Calculated density of states near the Fermi level, mean nearest-neighbour distance and Fermi velocity for crystals of space group P6/mmm that contain antimony

The following table covers 6 crystals of space group P6/mmm that contain antimony and gives their density of states near the Fermi level, mean nearest-neighbour distance and Fermi velocity as calculated with PBEsol in VASP 6.6.1. The calculations do not produce the mean atomic mass. The formula determines it.

```
crystal  DOS within 0.2 eV of the Fermi level (states/eV per atom)  mean nearest-neighbour distance (Å)  mean atomic mass (u)  mean Fermi velocity (×10⁵ m/s)
Sb                                                            0.55                                3.055                 121.8                          15.334
SnSb                                                          0.51                                3.056                 120.2                          13.632
SiSb                                                          0.48                                2.782                  74.9                          13.473
PbSb                                                          0.56                                3.166                 164.5                          13.087
GaSb                                                          0.46                                2.861                  95.7                          11.607
BaSb2                                                         0.55                                3.225                 127.0                           5.296
```

At 3.225 Å, the mean nearest-neighbour distance of BaSb2 is the largest in the set. SiSb has the smallest, 2.782 Å. Crystals with a higher mean atomic mass mostly have a larger mean nearest-neighbour distance as well. Compare Sb and SnSb. The mean atomic mass of Sb is higher, 121.8 u against 120.2 u, yet its mean nearest-neighbour distance of 3.055 Å is smaller than the 3.056 Å of SnSb.